Calculated mean nearest-neighbour distance, work function and surface energy for films that contain nitrogen

The numbers below are calculated, not measured: mean nearest-neighbour distance, work function and surface energy for 10 films that contain nitrogen, obtained with PBEsol in Quantum ESPRESSO.

| crystal | crystal structure | film | mean nearest-neighbour distance (Å) | work function (eV) | surface energy (J/m²) |
|---|---|---|---|---|---|
| Sc2InN3(100) | P2_1/m | 11.1 Å | 2.151 | 5.226 | 2.50 |
| Ti2NCl(10-10) | P-3m1 | 5.3 Å | 2.211 | 3.385 | 0.49 |
| Zr4HfN5(001) | I4/m | 9.1 Å | 2.198 | 2.205 | 1.71 |
| ZrTiN2(010) | Pmmn | 4.4 Å | 2.112 | 2.679 | 1.54 |
| Hf2TiN3(001) | Immm | 9.4 Å | 2.131 | 3.486 | 3.08 |
| Ta3CN2(010) | Ama2 | 9.0 Å | 2.036 | 4.690 | 3.83 |
| Ta5NbN6(10-10) | P-62m | 4.5 Å | 2.003 | 4.601 | 3.64 |
| TaN(10-10) | P-62m | 7.5 Å | 2.074 | 4.377 | 2.99 |
| ZrRuN2(11-20) | R-3m | 9.9 Å | 2.111 | 4.074 | 3.07 |
| WMo3N4(11-20) | P-6m2 | 5.7 Å | 2.065 | 4.349 | 2.67 |

The largest mean nearest-neighbour distance in the table belongs to Ti2NCl(10-10) (2.211 Å). The smallest belongs to Ta5NbN6(10-10) (2.003 Å). Looking down the columns, crystals with a higher surface energy usually show a smaller mean nearest-neighbour distance. Hf2TiN3(001) and WMo3N4(11-20) go against the trend. The surface energy is higher for Hf2TiN3(001) (3.08 J/m² versus 2.67 J/m²), but the mean nearest-neighbour distance of Hf2TiN3(001) (2.131 Å) is larger than that of WMo3N4(11-20) (2.065 Å).